Summary of calculated distance to the site's neighbours, substitution energy and change in volume per atom in arsenic-doped crystals

We calculated the distance to the site's neighbours, substitution energy and change in volume per atom of 18 arsenic-doped crystals with PBE+D3(BJ), using GPAW, and collect the results here.

| crystal | crystal structure | defect | mean distance to neighbours (Å) | substitution energy (eV) | change in volume (%) |
|---|---|---|---|---|---|
| WSeS | P3m1 | As-doped, cell of 36 atoms | 2.545 | 2.0 | -0.113 |
| GaIn3Te2Se2 | P3m1 | As-doped, cell of 32 atoms | 2.479 | 0.7 | -2.154 |
| Ta2W2Te3Se5 | P3m1 | As-doped, cell of 36 atoms | 2.589 | 1.7 | -0.249 |
| WMoS4 | R3m | As-doped, +1% biaxial strain in the (0001) plane, cell of 24 atoms | 2.535 | 2.0 | -1.651 |
| MoS2 | P6_3/mmc | As-doped, +3.6% biaxial strain in the (0001) plane, cell of 24 atoms | 2.542 | 1.7 | -1.187 |
| Mo2TeS3 | P3m1 | As-doped, cell of 24 atoms | 2.580 | 0.4 | -1.796 |
| WSnSeS3 | P3m1 | As-doped, −1% biaxial strain in the (0001) plane, cell of 24 atoms | 2.582 | 1.3 | -1.813 |
| GaSe | R3m | As-doped, cell of 28 atoms | 2.439 | 1.4 | -1.152 |
| WMoSeS3 | P3m1 | As-doped, cell of 36 atoms | 2.543 | 1.5 | -0.598 |
| WMoTe2S2 | P3m1 | As-doped, cell of 36 atoms | 2.569 | 0.3 | -1.370 |
| W3MoSe3S5 | P3m1 | As-doped, cell of 36 atoms | 2.544 | 1.5 | -0.739 |
| NbW2MoS8 | P-6m2 | As-doped, cell of 36 atoms | 2.552 | 2.2 | 0.029 |
| W2Se3S | P3m1 | As-doped, cell of 24 atoms | 2.533 | 2.0 | 0.071 |
| WTeSe | P6_3mc | As-doped, cell of 24 atoms | 2.555 | 0.6 | -1.669 |
| Ga3InSe3S | P3m1 | As-doped, cell of 32 atoms | 2.427 | 1.4 | -1.114 |
| ZrSnS4 | P2/m | As-doped, cell of 24 atoms | 2.843 | 2.3 | -0.544 |
| VMoS4 | P-6m2 | As-doped, cell of 24 atoms | 2.543 | 1.9 | -0.640 |
| GaInTeSe | R3m | As-doped, −2.4% biaxial strain in the (0001) plane, cell of 28 atoms | 2.597 | 1.4 | -2.298 |

We see no clear trend linking the change in volume per atom to the distance to the site's neighbours in this set. In this table, As-doped ZrSnS4 has the largest distance to the site's neighbours, at 2.843 Å, and As-doped Ga3InSe3S the smallest, at 2.427 Å.

All defects here are neutral. Their energies refer to atoms exchanged with the pure elements.